Lattice parameter a and formation energy computed for a set of crystals of space group I4/mmm that contain arsenic

Below are the calculated lattice parameter a and formation energy of 8 crystals of space group I4/mmm that contain arsenic. The calculations used PBE+D3(BJ) as implemented in GPAW. The mean atomic mass is not a result of the calculations, but follows directly from the chemical formula.

```
crystal,mean atomic mass (u),a (Å),formation energy (eV/atom)
Ca2ZnAs2,59.08,4.2149,-0.79
NbAs2,80.92,3.3911,-0.48
MoAs2,81.93,3.3487,-0.06
PdAs2,85.42,2.9896,-0.07
TaAs2,110.26,3.3931,-0.34
WAs2,111.23,3.1175,0.19
PtAs2,114.97,3.0304,0.02
CaHg2As2,118.22,4.0640,-0.29
```

On the whole, lattice parameter a and formation energy move in opposite directions here: where the lattice parameter a is larger, the formation energy is mostly lower. The comparison of WAs2 with PdAs2 runs against the tendency: the lattice parameter a of WAs2 is larger (3.1175 Å against 2.9896 Å), whereas its formation energy is higher (0.19 eV/atom against -0.07 eV/atom).

Of all the entries, Ca2ZnAs2 reaches the largest lattice parameter a and PdAs2 the smallest, with 4.2149 Å and 2.9896 Å respectively. For NbAs2 and MoAs2, the lattice parameter a is nearly equal (3.3911 Å against 3.3487 Å), whereas the formation energy differs markedly (-0.48 eV/atom against -0.06 eV/atom).